Point defects in crystals that contain gallium, with change in volume per atom, substitution energy and distance to the site's neighbours

We calculated the change in volume per atom, substitution energy and distance to the site's neighbours of 7 point defects in crystals that contain gallium with SevenNet-0, using SevenNet 0.13.0. The table collects the results.

| crystal | crystal structure | defect | change in volume (%) | substitution energy (eV) | mean distance to neighbours (Å) |
|---|---|---|---|---|---|
| MnGaCo2 | Heusler | Cd-doped, cell of 32 atoms | 1.937 | 2.184 | 2.5876 |
| GaCuO2 | P6_3/mmc | Ti-doped, cell of 32 atoms | 0.824 | −2.912 | 2.0116 |
| Al2GaCo2 | P3m1 | Zn-doped, cell of 30 atoms | 0.251 | 1.155 | 2.4579 |
| Ga2InAs3 | Imm2 | Ge-doped, cell of 30 atoms | 0.127 | 0.695 | 2.5088 |
| Ga3InAs4 | P-43m | Zn-doped, cell of 32 atoms | 0.006 | 0.167 | 2.5034 |
| ScGaN2 | P3m1 | Si-doped, cell of 36 atoms | −1.382 | −1.563 | 1.8121 |
| AlGa3In2Sb6 | Pmm2 | Ge-doped, cell of 24 atoms | −1.734 | 0.405 | 2.5587 |

Crystals with a larger distance to the site's neighbours mostly have a higher substitution energy too. Zn-doped Al2GaCo2 and Ge-doped AlGa3In2Sb6 are one counterexample. The distance to the site's neighbours of Ge-doped AlGa3In2Sb6 (2.5587 Å) is larger than that of Zn-doped Al2GaCo2 (2.4579 Å), but the substitution energy of Ge-doped AlGa3In2Sb6 (0.405 eV) is lower than that of Zn-doped Al2GaCo2 (1.155 eV). The 3 crystals that contain indium have a mean distance to the site's neighbours of 2.5236 Å. The others average 2.2173 Å. The distance to the site's neighbours ranges from 1.8121 Å for Si-doped ScGaN2 up to 2.5876 Å for Cd-doped MnGaCo2. Defect energies refer to neutral defects, with atoms exchanged against the pure elements.